Calculated density of states near the Fermi level and substitution energy for magnesium-doped crystals

I ran PBEsol calculations in Quantum ESPRESSO for 15 magnesium-doped crystals. The table gives their density of states near the Fermi level and substitution energy.

| crystal | crystal structure | defect | DOS within 0.4 eV of the Fermi level (states/eV per atom) | substitution energy (eV) |
|---|---|---|---|---|
| TiTa3C4 | P4/mmm | Mg-doped, cell of 32 atoms | 0.27 | 2.96 |
| CaNiH3 | cubic perovskite | Mg-doped, cell of 35 atoms | 0.16 | 1.54 |
| Rh | fcc | Mg-doped, cell of 27 atoms | 1.36 | −0.49 |
| In3Sb2As | P3m1 | Mg-doped, cell of 24 atoms | 0.15 | −0.01 |
| ScAu2 | I4/mmm | Mg-doped, cell of 27 atoms | 0.36 | 1.24 |
| In | I4/mmm | Mg-doped, cell of 27 atoms | 0.44 | −0.17 |
| Ru | hcp | Mg-doped, cell of 36 atoms | 0.82 | 0.94 |
| ZnCu | R-3m | Mg-doped, cell of 32 atoms | 0.28 | 0.21 |
| Ti2PtIrSi4 | Pm | Mg-doped, cell of 32 atoms | 0.45 | 1.82 |
| LiVO2 | P4/mmm | Mg-doped, cell of 32 atoms | 0.52 | −0.04 |
| ScAl2 | cubic Laves | Mg-doped, cell of 24 atoms | 0.51 | 1.35 |
| GaIn2SbAs2 | P3m1 | Mg-doped, cell of 24 atoms | 0.13 | −0.43 |
| LiGa2Pt | Heusler | Mg-doped, cell of 32 atoms | 0.24 | −0.19 |
| WN | WC type | Mg-doped, cell of 36 atoms | 0.46 | −2.75 |
| Ni | fcc | Mg-doped, cell of 27 atoms | 1.44 | 0.06 |

I see no clear relation between density of states near the Fermi level and substitution energy in this table. The density of states near the Fermi level ranges from 0.13 states/eV per atom for Mg-doped GaIn2SbAs2 to 1.44 states/eV per atom for Mg-doped Ni.